### Table: minimum direct gap and ionisation energy for films with (010) faces

The following table gives the minimum direct gap and ionisation energy of 9 films with (010) faces. Every value in it was calculated with AM05 in SIESTA. I should add that the structures themselves were relaxed earlier with PBEsol, not with the method used for these values.

```
crystal          crystal structure              film  minimum direct gap (eV)  ionisation energy (eV)
VTlO3(010)                    Pbcm            16.4 Å                    2.694                   6.688
ZrO2(010)                     Pnma             6.8 Å                    3.525                   5.565
BaAg2SnSe4(010)               I222            11.1 Å                    1.026                   4.953
Ba2TaBiO6(010)                C2/m             6.0 Å                    3.191                   4.913
SiSn(010)                       Cm   6.3 Å, H-capped                    1.314                   4.539
In3SbP2(010)                  Imm2            19.4 Å                    0.478                   4.455
MgSnO2(010)                 P2_1/m             3.5 Å                    1.725                   4.432
SiGe(010)                     C2/c  11.8 Å, H-capped                    0.991                   4.344
SnPb2TeSe2(010)               Imm2             9.3 Å                    0.602                   4.216
```

Where the minimum direct gap is larger, the ionisation energy is mostly higher as well. Compare MgSnO2(010) and BaAg2SnSe4(010). The minimum direct gap is 1.725 eV for MgSnO2(010) and 1.026 eV for BaAg2SnSe4(010), the ionisation energy 4.432 eV and 4.953 eV. Here the crystal with the larger minimum direct gap has the lower ionisation energy, contrary to the trend.